### Comparison of point defects in crystals that contain carbon by distance to the site's neighbours and change in volume per atom

Listed are 12 point defects in crystals that contain carbon together with their distance to the site's neighbours and change in volume per atom. The numbers come from calculations with PBE, run in Quantum ESPRESSO.

```
crystal	crystal structure	defect	mean distance to neighbours (Å)	change in volume (%)
Zr5C2N3	R-3m	16.7% P	2.498	2.84
Ta4NbC5	R-3m	25% W	2.206	-1.33
La6In2CO	P4/mmm	16.7% Ba	2.687	3.67
TaSiC2	P3m1	25% P	2.289	12.24
Ta2Si3C5	P3m1	5% B	2.096	0.70
Ti3Ta3Al2C4	P3m1	11.1% Hf	2.257	1.14
TaC	I4/mmm	B-doped, −1.6% biaxial strain in the (001) plane, cell of 32 atoms	2.226	0.31
WMoSiC	Pmm2	25% N, +0.5% biaxial strain in the (100) plane	2.233	-0.37
Ti3NbC4	R-3m	Cl-doped, cell of 32 atoms	2.387	3.02
Nb3W3C5	Cm	20% B	2.219	1.20
Ti2CN	P-3m1	25% Hf	2.253	5.84
Ti4C3	R-3m	Si-doped, cell of 28 atoms	2.494	4.06
```

By and large, the change in volume per atom and the distance to the site's neighbours rise together here: where the change in volume per atom is larger, the distance to the site's neighbours is usually larger too. Compare Ti2CN with 25% Hf with Zr5C2N3 with 16.7% P. The change in volume per atom is 5.84 % for Ti2CN with 25% Hf and 2.84 % for Zr5C2N3 with 16.7% P, so Ti2CN with 25% Hf has the larger change in volume per atom. Even so, its distance to the site's neighbours is smaller: 2.253 Å against 2.498 Å. The change in volume per atom spans a range from -1.33 % for Ta4NbC5 with 25% W up to 12.24 % for TaSiC2 with 25% P, which mark the smallest and largest values in the set.